This table gives calculated values of the ionisation energy, electron affinity and minimum direct gap for 15 films with (100) faces that contain selenium. All calculations were carried out with PBE in VASP.

| crystal | crystal structure | film | ionisation energy (eV) | electron affinity (eV) | minimum direct gap (eV) |
|---|---|---|---|---|---|
| KAg3Se2(100) | C2/m | 7.5 Å | 4.03 | 3.623 | 0.5 |
| Pb6SeS5(100) | C2/m | 19.2 Å | 4.35 | 4.005 | 0.3 |
| Pb3TeSe2(100) | Immm | 6.4 Å | 4.50 | 3.274 | 1.2 |
| SnPb4Te4Se(100) | Imm2 | 9.1 Å | 4.51 | 3.838 | 0.7 |
| SnPb4Se5(100) | I4/mmm | 4.4 Å | 4.70 | 3.325 | 1.4 |
| Pb3SeS2(100) | Imm2 | 8.6 Å | 4.77 | 3.566 | 1.3 |
| Hg5Te3Se2(100) | Imm2 | 6.9 Å | 5.11 | 4.428 | 0.7 |
| Zn5TeSe2S2(100) | I-4m2 | 8.1 Å | 5.26 | 3.775 | 1.5 |
| BiSbSe3(100) | Pnma | 17.4 Å | 5.32 | 4.390 | 1.1 |
| Cd3TeSeS(100) | Imm2 | 6.6 Å | 5.37 | 4.154 | 1.2 |
| Cd5TeSe4(100) | I-4m2 | 8.9 Å | 5.50 | 4.317 | 1.2 |
| Zn3Cd2TeSe4(100) | Imm2 | 8.5 Å | 5.51 | 4.094 | 1.4 |
| Zn4CdSe5(100) | I-4m2 | 6.2 Å | 5.58 | 3.951 | 1.6 |
| In2SeS(100) | Pmn2_1 | 4.1 Å | 5.60 | 4.470 | 1.3 |
| Cd5Te2Se3(100) | Imm2 | 4.5 Å | 5.61 | 3.700 | 1.9 |

On the whole, the ionisation energy is higher where the minimum direct gap is larger. SnPb4Se5(100) and Cd3TeSeS(100) go against this tendency. The minimum direct gap is larger for SnPb4Se5(100) (1.4 eV) than for Cd3TeSeS(100) (1.2 eV), whereas the ionisation energy of SnPb4Se5(100), 4.70 eV, is lower than that of Cd3TeSeS(100), 5.37 eV. For the 5 crystals that contain cadmium, the mean minimum direct gap comes to 1.5 eV. For all other crystals it is 1.0 eV. Of the crystals in the table, Cd5Te2Se3(100) has the largest minimum direct gap (1.9 eV) and Pb6SeS5(100) the smallest minimum direct gap (0.3 eV).